# Calculated maximum zone-centre phonon frequency without LO shift, volume per atom and minimum optical phonon frequency for crystals that contain vanadium

This table collects calculated values for 7 crystals that contain vanadium. The properties shown are maximum zone-centre phonon frequency without LO shift, volume per atom and minimum optical phonon frequency, and every value comes from PET-OMAD-S calculations in UPET 0.3.1.

```
crystal,"max. phonon at Γ, no LO shift (cm⁻¹)",volume per atom (Å³),min. optical phonon at Γ (cm⁻¹)
MgVOs2C4 (P4mm),1247.04,11.4,-182
VWO5 (I4mm),965.41,16.4,-186
Ti4Ta3VC8 (C2/m),735.85,10.2,136
VWN (P4/nmm),574.90,10.9,113
Zr2VN3 (P-3m1),570.75,10.6,150
V4Si3Ge (Pmmm),414.59,12.9,-58
TiVGe2 (Pmm2),348.65,14.7,91
```

As a rule, crystals with a larger volume per atom have a lower minimum optical phonon frequency, though the rule does not hold in every case. TiVGe2 does not follow this pattern. Its volume per atom of 14.7 Å³ is larger than the 11.4 Å³ of MgVOs2C4, yet its minimum optical phonon frequency, 91 cm⁻¹, is higher than that of MgVOs2C4 (−182 cm⁻¹). Among these crystals, the volume per atom is largest for VWO5, where it reaches 16.4 Å³. It is smallest for Ti4Ta3VC8, at 10.2 Å³.

Let us look at the signs in the table. A frequency with a minus sign is an imaginary frequency, and its presence means that this form of the structure is not stable.